We calculate the elastic constant C11, elastic constant C12 and Debye temperature of 17 crystals of the CsCl type with MACE-MPA-0, using MACE 0.3.16, and collect the results in the table below.

| crystal | C11 (GPa) | C12 (GPa) | elastic Debye temperature (K) |
|---|---|---|---|
| BeNi | 252 | 126.37 | 600.1 |
| AlRu | 355 | 107.80 | 543.3 |
| AlRh | 319 | 146.25 | 502.4 |
| FeRu | 260 | 186.46 | 433.5 |
| RuGe | 423 | 167.38 | 397.1 |
| MgRh | 163 | 78.62 | 384.8 |
| HfMn | 237 | 72.48 | 330.1 |
| ScAg | 100 | 57.46 | 283.7 |
| HfCo | 215 | 110.49 | 276.5 |
| InNi | 142 | 105.84 | 266.6 |
| MgAg | 71 | 51.25 | 250.3 |
| GaIr | 278 | 229.87 | 241.1 |
| LuMg | 62 | 39.57 | 214.6 |
| LaZn | 61 | 35.02 | 206.2 |
| LuHg | 97 | 57.97 | 175.5 |
| CaHg | 51 | 21.02 | 172.3 |
| LiPb | 42 | 24.24 | 160.2 |

BeNi shows the highest Debye temperature in the table, at 600.1 K, while LiPb has the lowest, at 160.2 K. The table shows a tendency for Debye temperature and elastic constant C11 to rise together. Compare MgRh with GaIr: MgRh has the higher Debye temperature, 384.8 K against 241.1 K, while its elastic constant C11 of 163 GPa is lower than the 278 GPa of GaIr. We see the same break for BeNi compared with RuGe. The Debye temperature of BeNi is higher, at 600.1 K against 397.1 K for RuGe, while its elastic constant C11 is lower, at 252 GPa against 423 GPa. For the 3 crystals that contain ruthenium, the mean Debye temperature is 458.0 K. For all others it is 290.3 K.